# Outward shift of the neighbours, defect formation energy and density of states near the Fermi level of point defects in crystals that contain titanium

Here are 6 point defects in crystals that contain titanium together with their outward shift of the neighbours, defect formation energy and density of states near the Fermi level. These values are calculated, not measured: the method is r2SCAN, and the program is the unnamed code.

```
crystal     crystal structure                                      defect  mean outward shift of neighbours (Å)  defect formation energy (eV)  DOS within 0.4 eV of the Fermi level (states/eV per atom)
TiNbAl12W2               Pmmm                 W vacancy, cell of 31 atoms                                -0.025                           0.9                                                       0.25
Hf3TiN4                  C2/m  Hf vacancy (site 3 of 4), cell of 47 atoms                                 0.057                           2.1                                                       0.31
Ba2TiRuO6              P4/mmm         Ru-on-Ti antisite, cell of 40 atoms                                 0.010                           6.9                                                       0.21
Ti3PtSi4                   Pm  Ti vacancy (site 2 of 3), cell of 31 atoms                                -0.077                           1.9                                                       0.53
Hf2Ti2C3N                R-3m                Ti vacancy, cell of 31 atoms                                 0.106                           7.0                                                       0.19
TiSi2                    Cmcm                Ti vacancy, cell of 29 atoms                                -0.090                           3.0                                                       0.26
```

Now compare defect formation energy with density of states near the Fermi level. On the whole, the crystals with a higher defect formation energy are the ones whose density of states near the Fermi level is lower. Compare the Hf vacancy in Hf3TiN4 and the W vacancy in TiNbAl12W2. The Hf vacancy in Hf3TiN4 has the higher defect formation energy, 2.1 eV against 0.9 eV. But its density of states near the Fermi level, 0.31 states/eV per atom, is higher than the 0.25 states/eV per atom of the W vacancy in TiNbAl12W2. The highest defect formation energy in the table belongs to the Ti vacancy in Hf2Ti2C3N (7.0 eV). The lowest belongs to the W vacancy in TiNbAl12W2 (0.9 eV). The defects are neutral, and their energies are for atoms exchanged with the pure elements.